Calculated values of density and formation energy for crystals that contain indium

The table reports density and formation energy for 18 crystals that contain indium. These values were not measured but calculated, with PBE in VASP.

```
crystal,density (g/cm³),formation energy (eV/atom)
In4AgAu3I4N4 (C2),7.1,0.20
In4B3P7 (R3m),4.3,0.14
In2Ni3Cu2Ag (Pmm2),9.2,0.00
BaInCuH6 (F-43m),4.5,-0.01
In3Au3Sb2 (Pmm2),9.3,-0.06
GaInBN3 (Cm),6.1,-0.10
AlIn4Sb5 (Imm2),5.2,-0.13
Ga4InSb5 (Imm2),5.3,-0.15
InAu3O2 (R-3m),10.0,-0.18
AlGaIn2Sb2As2 (Cm),5.0,-0.19
AlInAsP (P-4m2),4.1,-0.37
AlGaInN3 (Cc),5.6,-0.58
Al2GaInN4 (Cm),5.0,-0.74
Li4GaIn3Se8 (R3m),4.2,-0.81
Y4Sc2GaInN8 (Pm),5.9,-1.24
Al2GaIn3O9 (P-3m1),6.3,-1.59
AlGaIn2Cd2O8 (C2/m),6.3,-1.72
AlGaIn2O4 (P-6m2),6.4,-1.77
```

The formation energy and the density do not appear to be related in any systematic way here. The highest density in the table is found for InAu3O2 (10.0 g/cm³), and the lowest density for AlInAsP (4.1 g/cm³). For the remaining crystals the mean density is 5.6 g/cm³, whereas for the 3 crystals that contain gold it is 8.8 g/cm³.

Volumes obtained with PBE usually exceed the measured values slightly. The densities are correspondingly slightly too low.